Calculated mean nearest-neighbour distance and minimum direct gap of crystals of three elements

For 9 crystals of three elements, the table gives the mean nearest-neighbour distance and minimum direct gap. These are calculated values, obtained with PBEsol+D3 in GPAW. Note that the mean atomic mass comes from the formula alone, not from the calculations.

```
crystal	structure	mean nearest-neighbour distance (Å)	minimum direct gap (eV)	mean atomic mass (u)
CuSbBr4	P2/m	2.64	0.840	84.2
AlIn2As3	I-4m2	2.53	0.398	80.2
SnSeS	P3m1	2.62	1.171	76.6
AlBiS3	R3c	2.45	1.773	66.4
Mg2AsI	R3m	2.59	0.749	62.6
LaInO3	cubic perovskite	2.22	2.223	60.3
Al2GaAs3	P3m1	2.45	1.166	58.1
Al2AsP	P3m1	2.39	1.828	40.0
Na3AsS4	I-43m	2.43	1.320	34.0
```

The mean nearest-neighbour distance and the minimum direct gap tend to move in opposite directions, so a larger mean nearest-neighbour distance usually comes with a smaller minimum direct gap. Compare CuSbBr4 and AlIn2As3. The mean nearest-neighbour distance is larger for CuSbBr4 (2.64 Å against 2.53 Å), but the minimum direct gap of CuSbBr4 is larger (0.840 eV against 0.398 eV), contrary to the trend. In this table, LaInO3 has the largest minimum direct gap, at 2.223 eV, and AlIn2As3 the smallest, at 0.398 eV.